Using the unnamed code at the r2SCAN+rVV10 level, we calculated the maximum shift of a host atom, outward shift of the neighbours and gap between filled and empty levels of 8 tin vacancies. The results are tabulated below.

```
crystal,crystal structure,defect,max. shift of a host atom (Å),mean outward shift of neighbours (Å),gap between filled and empty levels (eV)
HfPtSn2S8,P3m1,"Sn vacancy (site 1 of 2), cell of 35 atoms",1.941,-0.2,0.15
SnS2,CdI2 type,"Sn vacancy, +1.6% biaxial strain in the (0001) plane, cell of 26 atoms",0.818,0.0,0.81
PtSnS4,P2/m,"Sn vacancy, cell of 23 atoms",0.684,0.0,0.08
Si3Ge5Sn2,Imm2,"Sn vacancy, cell of 29 atoms",0.607,-0.4,0.00
CdSn5S6,Pm,"Sn vacancy (site 4 of 5), cell of 23 atoms",0.532,0.2,0.00
MgSn2Pb2Se5,Imm2,"Sn vacancy (site 2 of 2), cell of 29 atoms",0.240,0.1,0.02
Ge3SnSe3S,Pm,"Sn vacancy, cell of 31 atoms",0.193,-0.1,0.00
Ca3SnO,Pm-3m,"Sn vacancy, cell of 34 atoms",0.065,0.1,0.00
```

The largest maximum shift of a host atom in the table belongs to the Sn vacancy in HfPtSn2S8, at 1.941 Å, and the smallest to the Sn vacancy in Ca3SnO, at 0.065 Å. The gap between filled and empty levels and the maximum shift of a host atom broadly move together: crystals with a larger gap between filled and empty levels mostly show a larger maximum shift of a host atom.

The tendency does not hold for the Sn vacancy in MgSn2Pb2Se5 and the Sn vacancy in Si3Ge5Sn2. The gap between filled and empty levels is 0.02 eV for the Sn vacancy in MgSn2Pb2Se5 and 0.00 eV for the Sn vacancy in Si3Ge5Sn2, while the maximum shift of a host atom is 0.240 Å and 0.607 Å respectively, so the maximum shift of a host atom of the Sn vacancy in MgSn2Pb2Se5 is smaller. The mean maximum shift of a host atom is 0.834 Å among the 5 crystals that contain sulfur and 0.304 Å among the rest.